The table lists the distance to the site's neighbours and change in volume per atom of 8 point defects in crystals that contain tellurium, calculated with LDA in CP2K 2026.2.

```
crystal,crystal structure,defect,mean distance to neighbours (Å),change in volume (%)
GeTe,R3m,"Br-doped, cell of 32 atoms",3.03,-0.7
SnTeS,P3m1,25% Ga,2.86,-0.6
MoTe2,P2_1/m,6.25% Bi,2.81,-0.6
SbTe,P-3m1,4.17% Bi,2.97,0.4
Ge3TeSeS,P3m1,"In-doped, cell of 24 atoms",2.84,0.8
Cd2TeSe,P3m1,"Cl-doped, cell of 36 atoms",2.80,1.1
ZnCdTeSe,Pmm2,25% Bi,2.69,3.3
Mo4Te2SeS5,P3m1,25% Bi,2.70,8.0
```

The distance to the site's neighbours mostly decreases as the change in volume per atom increases, so a larger change in volume per atom usually means a smaller distance to the site's neighbours. SbTe with 4.17% Bi and MoTe2 with 6.25% Bi run against this tendency. SbTe with 4.17% Bi has the larger change in volume per atom of the two (0.4 % against −0.6 %), yet its distance to the site's neighbours is larger (2.97 Å against 2.81 Å). Of all crystals listed, Br-doped GeTe has the largest distance to the site's neighbours (3.03 Å), while ZnCdTeSe with 25% Bi has the smallest distance to the site's neighbours (2.69 Å). A mean distance to the site's neighbours of 2.76 Å is found for the 4 crystals that contain selenium, while the other crystals average 2.92 Å.